### Calculated distance to the site's neighbours and maximum atomic spin moment of point defects in crystals that contain oxygen

Each row of the table is one of 10 point defects in crystals that contain oxygen. The columns give the distance to the site's neighbours and maximum atomic spin moment. These are results of HSEsol calculations in the unnamed code.

| crystal | crystal structure | defect | mean distance to neighbours (Å) | max. spin moment of an atom (μB) |
|---|---|---|---|---|
| SiO2 | Ibam | H-doped, cell of 54 atoms | 1.796 | 0.1 |
| RuO2 | P4_2/mnm | Mn-doped, cell of 24 atoms | 1.891 | 2.7 |
| Ta2O5 | Cmmm | 10% H | 1.897 | 0.2 |
| Rh2WO6 | P4_2/mnm | Cr-doped, cell of 36 atoms | 1.919 | 2.0 |
| LiNbO3 | R-3 | Ru-doped, cell of 40 atoms | 1.939 | 1.7 |
| KNbO3 | Amm2 | N-doped, cell of 40 atoms | 2.034 | 0.7 |
| BiFeO3 | R3c | In-doped, cell of 40 atoms | 2.130 | 4.1 |
| ZrO2 | P2_1/c | Bi-doped, cell of 48 atoms | 2.238 | 0.2 |
| Ca2Nb2O7 | Fd-3m | Na-doped, cell of 44 atoms | 2.332 | 0.5 |
| Y2O3 | Ia-3 | Pb-doped, cell of 40 atoms | 2.338 | 0.2 |

For these crystals, knowing the maximum atomic spin moment does not help to guess the distance to the site's neighbours. The largest maximum atomic spin moment in the table belongs to In-doped BiFeO3, at 4.1 μB. The smallest belongs to H-doped SiO2, at 0.1 μB.